Calculated band gaps of crystals of space group Cm that contain sulfur

We calculated the band gaps of 12 crystals of space group Cm that contain sulfur. The method was SCAN. The calculations ran in VASP 6.6.1. The structures used here come from an earlier relaxation with r2SCAN. The mean atomic mass is not a result of the calculations. It follows from the formula.

```
crystal        mean atomic mass (u)  band gap (eV)
Zr2Si2SO7                      31.9          3.272
Si2Sn2SO7                      36.5          1.426
Mg2SeS                         39.9          3.566
Ti5Se3S                        56.5          0.000
Ge3Sn2Se4S                     80.3          0.177
Zn7Te5SeS                      86.2          1.325
MgCd2Hg3S6                     86.9          0.625
Ge3Sb2Te3Se2S                  94.0          0.422
Cd4TeSe2S                      95.9          0.650
Hg2SeS                        128.1          0.000
Hg7Te5S2                      150.4          0.000
Hg7Te5SeS                     153.8          0.000
```

The mean band gap is 0.156 eV for the 4 crystals that contain mercury. It is 1.355 eV for the others. As a rule, a higher mean atomic mass goes with a smaller band gap in this table. Not every pair follows the trend. For Cd4TeSe2S, the mean atomic mass is 95.9 u and the band gap is 0.650 eV. For Ti5Se3S, they are 56.5 u and 0.000 eV. So Cd4TeSe2S has the higher mean atomic mass but the larger band gap.